Overview of crystals that contain oxygen with calculated degree of spin polarisation near the Fermi level and maximum atomic spin moment

The values in this table come from AM05 calculations in SIESTA and cover the degree of spin polarisation near the Fermi level and maximum atomic spin moment of 9 crystals that contain oxygen. A relaxation with PBE precedes these calculations and supplies the crystal structures.

| crystal | structure | degree of spin polarisation (%) | max. spin moment of an atom (μB) |
|---|---|---|---|
| V3MoO6 | R3 | 52.4 | 1.3 |
| La2CrFeO6 | R-3 | 13.1 | 3.8 |
| La2AlRuO6 | I4/m | 82.3 | 0.7 |
| CaFe2PbO6 | P4/mmm | 23.1 | 2.9 |
| BaLaCo2O6 | P4/mmm | 76.0 | 1.8 |
| CdCuSn2O6 | R3 | 97.2 | 0.6 |
| SrFe2PbO6 | P4/mmm | 18.2 | 2.9 |
| Ca2TaRuO6 | I4/m | 85.5 | 0.7 |
| BaCaRu2O6 | Amm2 | 7.4 | 1.1 |

Of all entries, La2CrFeO6 reaches the largest maximum atomic spin moment (3.8 μB), while CdCuSn2O6 shows the smallest (0.6 μB). Where the degree of spin polarisation near the Fermi level is higher, the maximum atomic spin moment is mostly smaller. CaFe2PbO6 departs from this tendency: its degree of spin polarisation near the Fermi level is higher than that of BaCaRu2O6 (23.1 % against 7.4 %), yet its maximum atomic spin moment is larger (2.9 μB against 1.1 μB).